The table below lists the product of resistivity and mean free path, Young's modulus and density of states near the Fermi level of 8 crystals that contain yttrium, calculated with r2SCAN in the unnamed code.

```
crystal  structure  resistivity × mean free path (×10⁻¹⁶ Ω m²)  Young's modulus (GPa)  DOS within 0.2 eV of the Fermi level (states/eV per atom)
YTiSn       P4/nmm                                        22.9                  109.5                                                      0.956
Y3ZnN        Pm-3m                                        42.8                  156.7                                                      0.713
YAu      CsCl type                                        12.2                   87.6                                                      0.524
YSe      rock salt                                        10.7                   93.0                                                      0.495
YInCu2     Heusler                                        14.5                  108.9                                                      0.319
YSb      rock salt                                        77.4                  100.2                                                      0.110
YAs      rock salt                                        98.6                  139.6                                                      0.078
YP       rock salt                                        99.2                  156.2                                                      0.075
```

Of all entries, Y3ZnN had the highest Young's modulus (156.7 GPa) and YAu the lowest (87.6 GPa). A larger product of resistivity and mean free path mostly went together with a higher Young's modulus. Against the tendency, YSb shows a larger product of resistivity and mean free path than YTiSn (77.4 ×10⁻¹⁶ Ω m² vs. 22.9 ×10⁻¹⁶ Ω m²), while its Young's modulus is lower (100.2 GPa vs. 109.5 GPa).